**Calculated Young's modulus, maximum zone-centre phonon frequency without LO shift and volume per atom for crystals that contain sulfur**

Calculations with PET-MAD-S 1.6 in UPET gave the Young's modulus, maximum zone-centre phonon frequency without LO shift and volume per atom listed here. The table holds 16 crystals that contain sulfur.

```
crystal              Young's modulus (GPa)  max. phonon at Γ, no LO shift (cm⁻¹)  volume per atom (Å³)
Ba2SrSO6 (Fm-3m)                       177                                   756                13.619
BeCd3SeS3 (P3m1)                        36                                   546                23.336
VGaSb4S10 (Cm)                          35                                   462                24.878
AlInHgTe2S2 (C2)                        44                                   436                29.706
KAgGeS3 (P2_1)                          20                                   419                25.461
Ge2Se3S (C2)                            36                                   357                27.102
Mg2ZnCdS4 (I-42m)                       60                                   352                22.448
Na2LiSb3S6 (P2/m)                       84                                   341                20.853
V2SeS (Imm2)                           202                                   339                14.406
Zn5Te2S3 (R3m)                          77                                   329                22.998
BaNa4S2Cl2 (P4/mmm)                     24                                   320                29.774
Zn2Hg2SeS3 (P3m1)                       54                                   315                23.551
Zn3CdTe3S (Pmm2)                        58                                   270                27.467
Cd2HgSeS2 (I-4m2)                       38                                   264                26.767
Hg2SnS3 (Immm)                          36                                   227                21.992
SnPb5Se3S3 (Cm)                         62                                   210                27.825
```

Is maximum zone-centre phonon frequency without LO shift related to volume per atom in this table? Not in any clear way. BeCd3SeS3 and Zn2Hg2SeS3 have nearly the same volume per atom: 23.336 Å³ and 23.551 Å³. Their maximum zone-centre phonon frequency without LO shift differs clearly: 546 cm⁻¹ against 315 cm⁻¹. The maximum zone-centre phonon frequency without LO shift ranges from 210 cm⁻¹ for SnPb5Se3S3 to 756 cm⁻¹ for Ba2SrSO6.